What follows is a table of effective hole mass and minimum direct gap for 10 crystals of four elements, computed with PBE in CP2K 2026.2. For the crystal structures, a relaxation with another method, LDA, was done first. Only the mean atomic mass is not a calculated value here. It is taken from the formula of each crystal.

| crystal | structure | mean atomic mass (u) | hole mass (mₑ) | minimum direct gap (eV) |
|---|---|---|---|---|
| LuHf2NbO8 | Cmm2 | 62.74 | 2.453 | 2.7 |
| ScHf2NbO8 | Cmm2 | 51.90 | 1.937 | 2.7 |
| Sr2TaBiO6 | I4/m | 66.12 | 0.454 | 2.6 |
| Mg2CdHg2S5 | I-4m2 | 72.25 | 0.364 | 1.0 |
| La2LuNbO7 | Ama2 | 59.79 | 1.492 | 3.0 |
| Ba2TaBiO6 | I4/m | 76.06 | 0.407 | 2.6 |
| TaSn2BiO6 | I4/m | 72.33 | 0.469 | 1.7 |
| LaLuAl2O6 | I-42m | 46.38 | 1.039 | 3.8 |
| La2ScNbO7 | Ama2 | 47.97 | 1.478 | 3.5 |
| Sr3Ti2PbO9 | P-3m1 | 47.32 | 1.124 | 2.8 |

The minimum direct gap and the mean atomic mass mostly move in opposite directions here, with a larger minimum direct gap usually meaning a lower mean atomic mass. Compare Ba2TaBiO6 with Mg2CdHg2S5: the minimum direct gap is 2.6 eV for Ba2TaBiO6 and 1.0 eV for Mg2CdHg2S5, so Ba2TaBiO6 has the larger minimum direct gap. Even so, its mean atomic mass of 76.06 u is higher than the 72.25 u of Mg2CdHg2S5. Averaged over the 3 crystals that contain lanthanum, the minimum direct gap is 3.4 eV. For the remaining crystals the mean is 2.3 eV.